We calculate the formation energy, density and mean nearest-neighbour distance of 15 crystals of space group C2/m that contain silicon with PBEsol in VASP 6.6.1, and the table below gives the results. We take the mean atomic mass from the formula, not from the calculations.

| crystal | formation energy (eV/atom) | density (g/cm³) | mean atomic mass (u) | mean nearest-neighbour distance (Å) |
|---|---|---|---|---|
| In2Si2O7 | −2.35 | 4.982 | 36.2 | 1.7240 |
| SiC | 0.42 | 3.088 | 20.0 | 1.7721 |
| Pt6SiGe3 | −0.50 | 15.033 | 141.6 | 2.5477 |
| HfSi2GeO8 | −2.64 | 6.449 | 36.3 | 1.8265 |
| ZrHfSi2Ge4O16 | −2.40 | 6.168 | 36.3 | 1.8713 |
| LuYNi4Si4 | −0.91 | 7.077 | 61.1 | 2.4100 |
| Si5Pb | 0.19 | 4.235 | 57.9 | 2.3917 |
| Ti3SiO8 | −3.02 | 4.274 | 25.0 | 1.8509 |
| Sr6Si2SO | −1.16 | 3.637 | 63.0 | 2.6957 |
| SiSn3Se8 | −0.17 | 5.739 | 84.7 | 2.5544 |
| Si6C5 | 0.54 | 3.713 | 20.8 | 2.0140 |
| Si5Sn | 0.07 | 3.240 | 43.2 | 2.3836 |
| W3Si4Ge2 | −0.29 | 10.746 | 89.9 | 2.6018 |
| Si5Ge | 0.01 | 2.885 | 35.5 | 2.3562 |
| W3Mo2Si10 | −0.51 | 8.498 | 68.3 | 2.5899 |

As a tendency, the table pairs a higher mean atomic mass with a larger mean nearest-neighbour distance. Pt6SiGe3 and Sr6Si2SO go against this tendency: Pt6SiGe3 has the higher mean atomic mass (141.6 u against 63.0 u), yet its mean nearest-neighbour distance is smaller, 2.5477 Å against 2.6957 Å. Likewise, In2Si2O7 shows the higher mean atomic mass (36.2 u, compared with 20.8 u for Si6C5), while its mean nearest-neighbour distance is smaller: 1.7240 Å against 2.0140 Å for Si6C5. In2Si2O7 gives the smallest mean nearest-neighbour distance we find in this table, 1.7240 Å, while Sr6Si2SO gives the largest mean nearest-neighbour distance, 2.6957 Å. With almost equal mean atomic mass, 36.2 u for In2Si2O7 and 35.5 u for Si5Ge, the two crystals still differ clearly in mean nearest-neighbour distance (1.7240 Å and 2.3562 Å). Down the group, the mean nearest-neighbour distance grows step by step: Si5Ge 2.3562 Å, Si5Sn 2.3836 Å, Si5Pb 2.3917 Å.